## Density and volume per atom of crystals that contain silicon from calculation

For 15 crystals that contain silicon, the density and volume per atom given in the table were obtained from PET-OMat-S calculations performed with UPET. The mean atomic mass is not a calculated result but follows directly from the chemical formula.

```json
[
  {"crystal": "Si11C", "structure": "C222", "density (g/cm³)": 3.09, "mean atomic mass (u)": 27, "volume per atom (Å³)": 14.362},
  {"crystal": "Ca2Si2As3Br3", "structure": "Cm", "density (g/cm³)": 3.50, "mean atomic mass (u)": 60, "volume per atom (Å³)": 28.502},
  {"crystal": "TiAlSi", "structure": "Fdd2", "density (g/cm³)": 3.73, "mean atomic mass (u)": 34, "volume per atom (Å³)": 15.283},
  {"crystal": "MgSiN2", "structure": "R-3m", "density (g/cm³)": 3.88, "mean atomic mass (u)": 20, "volume per atom (Å³)": 8.595},
  {"crystal": "MnSiO4", "structure": "Cmmm", "density (g/cm³)": 4.61, "mean atomic mass (u)": 25, "volume per atom (Å³)": 8.832},
  {"crystal": "SiGe5N8", "structure": "Pm", "density (g/cm³)": 4.84, "mean atomic mass (u)": 36, "volume per atom (Å³)": 12.334},
  {"crystal": "Co3Ni2Si10", "structure": "C2/m", "density (g/cm³)": 4.94, "mean atomic mass (u)": 38, "volume per atom (Å³)": 12.892},
  {"crystal": "Si3Ge8SnPb2", "structure": "Cm", "density (g/cm³)": 5.45, "mean atomic mass (u)": 86, "volume per atom (Å³)": 26.090},
  {"crystal": "SiGe3O8", "structure": "C2/m", "density (g/cm³)": 5.56, "mean atomic mass (u)": 31, "volume per atom (Å³)": 9.306},
  {"crystal": "HfTi5Si4", "structure": "P4/m", "density (g/cm³)": 5.59, "mean atomic mass (u)": 53, "volume per atom (Å³)": 15.756},
  {"crystal": "ZrTiSi2Ge2", "structure": "P2", "density (g/cm³)": 5.73, "mean atomic mass (u)": 57, "volume per atom (Å³)": 16.451},
  {"crystal": "GdRu2Si2", "structure": "I4/mmm", "density (g/cm³)": 8.13, "mean atomic mass (u)": 83, "volume per atom (Å³)": 16.966},
  {"crystal": "Ni2Ru2SiGe", "structure": "P4mm", "density (g/cm³)": 9.05, "mean atomic mass (u)": 70, "volume per atom (Å³)": 12.855},
  {"crystal": "TaSiGe", "structure": "C2", "density (g/cm³)": 10.01, "mean atomic mass (u)": 94, "volume per atom (Å³)": 15.570},
  {"crystal": "Hf3Si2", "structure": "P4/mbm", "density (g/cm³)": 10.85, "mean atomic mass (u)": 118, "volume per atom (Å³)": 18.102}
]
```

The density is highest for Hf3Si2 (10.85 g/cm³) and lowest for Si11C (3.09 g/cm³). A higher density is mostly found in crystals whose mean atomic mass is also higher.

This trend does not hold for every pair, however. Of Ca2Si2As3Br3 and SiGe3O8, Ca2Si2As3Br3 has the higher mean atomic mass (60 u against 31 u), yet its density (3.50 g/cm³) is lower than that of SiGe3O8 (5.56 g/cm³). Despite heavier atoms, Ca2Si2As3Br3 is less dense than SiGe3O8. The reason is its larger volume per atom, 28.502 Å³ compared with 9.306 Å³ for SiGe3O8.